Below, 8 point defects in crystals that contain oxygen are compared by their maximum atomic spin moment and gap between filled and empty levels, each calculated with PBE as implemented in VASP 6.6.1.

| crystal | crystal structure | defect | max. spin moment of an atom (μB) | gap between filled and empty levels (eV) |
|---|---|---|---|---|
| FeBO3 | R-3c | B vacancy, cell of 39 atoms | 3.87 | 0.272 |
| InCuO2 | P6_3/mmc | Cu-on-In antisite, cell of 32 atoms | 0.69 | 0.039 |
| BaTiO3 | Cmm2 | N-doped, +2.4% biaxial strain in the (110) plane, cell of 30 atoms | 0.48 | 0.767 |
| AsPO4 | – | F-doped, sheet, cell of 24 atoms | 0.43 | 1.295 |
| Li16Nb2N8O | R-3 | N vacancy (site 1 of 2), cell of 26 atoms | 0.30 | 0.000 |
| ScBO3 | R-3c | Be-doped, cell of 30 atoms | 0.13 | 0.000 |
| Zn2SiO4 | I-42d | Ga-doped, cell of 28 atoms | 0.12 | 0.000 |
| TiSiO4 | F-43m | 25% Al | 0.08 | 0.000 |

The maximum atomic spin moment and the gap between filled and empty levels tend to rise together, with a larger maximum atomic spin moment generally accompanied by a larger gap between filled and empty levels. The B vacancy in FeBO3 does not fit this tendency: its maximum atomic spin moment is larger than that of F-doped AsPO4 (3.87 μB against 0.43 μB), yet its gap between filled and empty levels is smaller (0.272 eV against 1.295 eV).